For 14 crystals that contain arsenic, we calculated the density, volume per atom and formation energy with LDA, using VASP, and the results are collected in the table below. The mean atomic mass in the table is not a calculated result, but follows directly from the chemical formula. The calculations do not establish that every crystal listed here can be made, and a few of them exist only on paper.

```
crystal        structure  density (g/cm³)  mean atomic mass (u)  volume per atom (Å³)  formation energy (eV/atom)
Zn2Si2Sb3As           C2             5.20                    78                 25.04                       0.012
Ga3In2Bi2As3         R3m             6.52                   108                 27.53                      -0.041
In2SbAs              R3m             5.79                   107                 30.56                      -0.120
Al2In2Sb3As          R3m             5.09                    90                 29.52                      -0.132
Al3In3Sb2AsP3       P31m             4.56                    70                 25.39                      -0.203
GaIn2As3            P3m1             5.65                    87                 25.69                      -0.218
Al2AsP              R-3m             3.96                    40                 16.78                      -0.323
Al3In2As5            R3m             4.66                    69                 24.42                      -0.340
Ga2AsP                Pm             4.89                    61                 20.81                      -0.362
RbCd2AsSe          I-4m2             4.84                    93                 31.85                      -0.380
Al6SbAs5            P3m1             3.88                    55                 23.48                      -0.389
AlGa3AsPN2            Cm             5.01                    46                 15.34                      -0.423
Al5As4P              I-4             3.52                    47                 21.99                      -0.493
Al3As2P             P3m1             3.34                    44                 21.68                      -0.506
```

Among these crystals, Zn2Si2Sb3As has the highest formation energy at 0.012 eV/atom, while Al3As2P has the lowest at -0.506 eV/atom. As a rule, though not without exceptions, a higher density goes along with a higher formation energy in this set. An exception is AlGa3AsPN2: its density is higher than that of Al2AsP (5.01 g/cm³ against 3.96 g/cm³), yet its formation energy is lower (-0.423 eV/atom against -0.323 eV/atom). Another case that runs against the trend involves Ga2AsP and Al3In3Sb2AsP3. Although the density of Ga2AsP is higher (4.89 g/cm³ versus 4.56 g/cm³), its formation energy (-0.362 eV/atom) is lower than that of Al3In3Sb2AsP3 (-0.203 eV/atom). Al2In2Sb3As and AlGa3AsPN2 have nearly the same density (5.09 g/cm³ and 5.01 g/cm³), but their formation energy differs clearly, at -0.132 eV/atom and -0.423 eV/atom. Averaged over the 6 crystals that contain phosphorus, the formation energy is -0.385 eV/atom, compared with -0.201 eV/atom for the remaining ones.